**Computed bulk modulus and longitudinal speed of sound for crystals that contain copper**

Here we collect bulk modulus and longitudinal speed of sound of 14 crystals that contain copper, each value calculated with r2SCAN using GPAW.

```
crystal              bulk modulus (GPa)  longitudinal speed of sound (km/s)
Be2GaCuS4 (I-42m)                  93.4                                6.78
Mg2ScCuS4 (I-42m)                  67.0                                5.81
GaCuS2 (I-42d)                     86.3                                5.61
ZrAlCu2 (Heusler)                 140.7                                5.58
ScCu (CsCl type)                   95.2                                5.37
NbCu (P4/mmm)                     173.4                                5.30
ZnCuS2 (P-4m2)                     82.9                                5.19
Al3CuAs2Te2 (P-4m2)                66.1                                4.96
ZnInCdCuS4 (I-4)                   71.4                                4.78
NbCu3Se4 (I-42m)                   70.8                                4.03
CuSe (zinc blende)                 76.9                                3.97
AlCdCuHgSe4 (I-4)                  60.0                                3.85
TlCuTe2 (P-4m2)                    44.2                                3.12
Cu2HgBr4 (I-42m)                   19.4                                2.23
```

The table shows the longitudinal speed of sound mostly following the bulk modulus: higher bulk modulus, higher longitudinal speed of sound. Compare NbCu with Mg2ScCuS4: the bulk modulus of NbCu is higher (173.4 GPa against 67.0 GPa), and still its longitudinal speed of sound is lower, at 5.30 km/s against 5.81 km/s. Mean longitudinal speed of sound: 5.63 km/s for the 5 crystals that contain sulfur, 4.27 km/s for all others. Be2GaCuS4 has the highest longitudinal speed of sound in the table, at 6.78 km/s, and Cu2HgBr4 the lowest, at 2.23 km/s.